For 10 films that contain niobium, we calculated the work function and density of states near the Fermi level with RPBE, using GPAW. The results are collected in the table. For the structure relaxation, PBEsol was used, which is not the method behind the values shown here.

```
crystal,crystal structure,film,work function (eV),DOS within 0.2 eV of the Fermi level (states/eV per atom)
NbPt2(001),Immm,12.7 Å,5.1,0.88
Nb3WC4(110),–,"13 Å, W at the surface",4.6,0.38
NbMoAs2(10-10),P-3m1,11.5 Å,4.5,0.56
Nb2AsP(010),Imm2,5.1 Å,4.3,0.89
Nb3VC4(110),–,"13 Å, V at the surface",4.1,0.51
TaNb3N4(10-10),–,"10 Å, Ta at the surface",3.9,0.45
Ta3Nb2N5(11-20),–,"7 Å, Nb at the surface",3.9,0.51
NbC(110),rock salt,12.6 Å,3.7,0.44
TiNb3C4(110),–,"13 Å, Ti at the surface",3.4,0.39
Ta4Nb2C3(10-10),–,"8 Å, Nb at the surface",3.1,0.74
```

With 5.1 eV, the work function of NbPt2(001) is the largest in this table. The work function of Ta4Nb2C3(10-10), 3.1 eV, is the smallest. The density of states near the Fermi level and the work function vary here without any evident relation to each other.